# Crystals of space group P3m1 and their calculated volume per atom, elastic constant C11 and maximum zone-centre phonon frequency without LO shift

The table below lists the volume per atom, elastic constant C11 and maximum zone-centre phonon frequency without LO shift of 9 crystals of space group P3m1, all calculated with PET-OMat-S in UPET 0.3.1.

| crystal | volume per atom (Å³) | C11 (GPa) | max. phonon at Γ, no LO shift (cm⁻¹) |
|---|---|---|---|
| LaLuS3 | 24.572 | 86.5 | 278.6 |
| Si6Ge5Sn | 22.867 | 133.5 | 460.1 |
| AlGaAsP3 | 22.467 | 94.3 | 439.4 |
| CuAuPd2 | 15.231 | 209.9 | 223.0 |
| Co7Pd2Sn3 | 14.022 | 217.6 | 251.1 |
| NiPtSi | 13.587 | 286.7 | 364.0 |
| NiCuAg | 13.469 | 221.5 | 244.7 |
| TaNbWC3 | 11.048 | 534.8 | 634.0 |
| Mg2CdCo3O6 | 10.394 | 247.0 | 579.1 |

- Of all the crystals listed, TaNbWC3 has the highest elastic constant C11 (534.8 GPa) and LaLuS3 the lowest (86.5 GPa).
- On the whole, crystals with a higher elastic constant C11 tend to have a smaller volume per atom, although the trend is not without exceptions.
- Si6Ge5Sn and AlGaAsP3 go against this tendency: with an elastic constant C11 of 133.5 GPa, Si6Ge5Sn exceeds AlGaAsP3 (94.3 GPa) in this respect, yet its volume per atom, 22.867 Å³, is larger than that of AlGaAsP3, 22.467 Å³.